Using rVV10 in VASP 6.6.1, the minimum direct gaps were calculated for 16 crystals that contain hydrogen, and these values make up the table below. The mean atomic mass is included for comparison, and it is obtained from the chemical formula rather than from the calculations.

| crystal | minimum direct gap (eV) | mean atomic mass (u) |
|---|---|---|
| AuHO2 (Pmn2_1) | 1.532 | 57 |
| Te6H2C7 (P-1) | 0.411 | 57 |
| H2Se6C7 (P-1) | 0.865 | 37 |
| PH2SeC8F3 (P-1) | 1.409 | 18 |
| H3SeC4 (P2_1/c) | 2.335 | 16 |
| TeH6C8 (P2_1) | 1.879 | 15 |
| H2C5S2N2 (P2_1/c) | 1.497 | 14 |
| H4SeC7 (Pbca) | 2.391 | 14 |
| H2C10SO2F4 (P-1) | 2.748 | 14 |
| H9C14I (Pnma) | 2.438 | 13 |
| H2C7O6 (P-1) | 1.961 | 12 |
| CdH14C14N2Cl2O (P-1) | 1.904 | 12 |
| H2C4NO (P2_1/c) | 2.981 | 10 |
| H5C5N3O (P-1) | 2.240 | 9 |
| H6C8O (P2_1) | 2.764 | 8 |
| H4CN2O (Pnma) | 4.952 | 8 |

In most cases, the crystals with a higher mean atomic mass are the ones whose minimum direct gap is smaller, so the two properties tend to change in opposite directions. Not all crystals fit this pattern, as the case of H2C10SO2F4 and H5C5N3O shows: the mean atomic mass of H2C10SO2F4 is higher (14 u against 9 u), while its minimum direct gap is larger (2.748 eV against 2.240 eV).